### Crystals of space group Pbca: calculated density and lattice parameter a

This table holds calculated values, not measured ones: the density and lattice parameter a of 15 crystals of space group Pbca, obtained with PBEsol in VASP. The column for mean atomic mass needs no calculation. It follows from the formula of each crystal.

| crystal | density (g/cm³) | a (Å) | mean atomic mass (u) |
|---|---|---|---|
| SiO2 | 4.09 | 4.695 | 20.03 |
| TiO2 | 4.14 | 5.127 | 26.62 |
| VO2 | 4.60 | 5.050 | 27.65 |
| SnSe2 | 5.41 | 6.782 | 92.22 |
| NbO2 | 6.03 | 5.195 | 41.63 |
| ZnAs | 6.11 | 5.635 | 70.15 |
| ZnSb | 6.53 | 6.151 | 93.57 |
| SnO2 | 6.53 | 5.503 | 50.24 |
| CdAs | 6.66 | 5.961 | 93.67 |
| ZnSn | 6.75 | 4.743 | 92.04 |
| CdSb | 6.84 | 6.443 | 117.09 |
| CoSbS | 7.25 | 5.751 | 70.92 |
| ZnBi | 8.67 | 6.379 | 137.18 |
| HgSb | 9.28 | 6.665 | 161.18 |
| WO2 | 10.90 | 4.711 | 71.95 |

- On the whole, the density is higher where the mean atomic mass is higher, though not in every case.
- ZnSb and CoSbS go against this: with 93.57 u against 70.92 u, ZnSb has the higher mean atomic mass, while its density (6.53 g/cm³) is lower than that of CoSbS (7.25 g/cm³).
- I find ZnSb less dense than CoSbS even though its atoms are heavier. Each atom occupies 23.80 Å³, against 16.24 Å³ in CoSbS, and this outweighs the extra mass.
- The series ZnAs 6.11 g/cm³, ZnSb 6.53 g/cm³, ZnBi 8.67 g/cm³ differs in a single element, taken from successive rows of one group, and the density grows from each member to the next.